The following table gives calculated density and volume per atom for 11 crystals that contain oxygen. The calculations used PET-MAD-S 1.6 as implemented in UPET.

```
crystal           density (g/cm³)  volume per atom (Å³)
K6Br4O (R-3c)                 2.6                 32.70
TaVO5 (Cmcm)                  4.6                 15.96
SiO2 (P6_322)                 2.1                 15.60
AlPO4 (P2_1)                  2.2                 15.42
Y2O3 (P-3m1)                  5.5                 13.59
GaBSO2 (Ima2)                 3.6                 13.35
MoSe2O9 (Cmmm)                4.3                 12.81
CrReO6 (P4/mmm)               5.6                 12.42
TiGeO4 (Pmma)                 4.7                 10.91
TiGe2SnO8 (Cmm2)              5.9                 10.27
W2SiGeO8 (Pmmm)               8.2                 10.02
```

As the volume per atom increases, the density tends to decrease. Take K6Br4O and SiO2. The volume per atom of K6Br4O is larger, 32.70 Å³ against 15.60 Å³, but its density, 2.6 g/cm³, is higher than that of SiO2, 2.1 g/cm³.

The mean atomic mass of K6Br4O is 51.84 u, against 20.03 u for SiO2. This heavier average mass explains why K6Br4O is the denser crystal even though its volume per atom is larger. Another counterexample is TaVO5, whose volume per atom is larger than that of AlPO4 (15.96 Å³ against 15.42 Å³), while its density, at 4.6 g/cm³, is higher than the 2.2 g/cm³ of AlPO4. Although TaVO5 has the larger volume per atom, it is the denser of the two because its atoms are heavier on average, at 44.56 u against 20.33 u for AlPO4. The volume per atom is largest for K6Br4O, with 32.70 Å³, and smallest for W2SiGeO8, with 10.02 Å³.